Crystals of four elements, calculated density and mean nearest-neighbour distance

Calculated density and mean nearest-neighbour distance of 9 crystals of four elements (LDA, GPAW 26.7.0).

```
crystal     structure  density (g/cm³)  mean nearest-neighbour distance (Å)
ZnAlPS            R3m            3.348                               2.2963
Al3GaSbAs3        R3m            4.345                               2.4728
GaTlCu2S4       I-42m            5.655                               2.2937
Al9CuAgIr        P4mm            5.693                               2.7097
Cu3BiAs2P       P-6m2            5.900                               2.3706
GaInBiP          Pmm2            6.449                               2.5265
Ba2ZrSnO6      P4/mmm            6.950                               2.2184
Al4Ni2AgRu     P4/mmm            7.064                               2.5314
CoCuPdSn         P3m1            9.422                               2.4081
```

Density and mean nearest-neighbour distance show no clear relation in this table. Of all entries, Al9CuAgIr has the largest mean nearest-neighbour distance and Ba2ZrSnO6 the smallest mean nearest-neighbour distance, at 2.7097 Å and 2.2184 Å.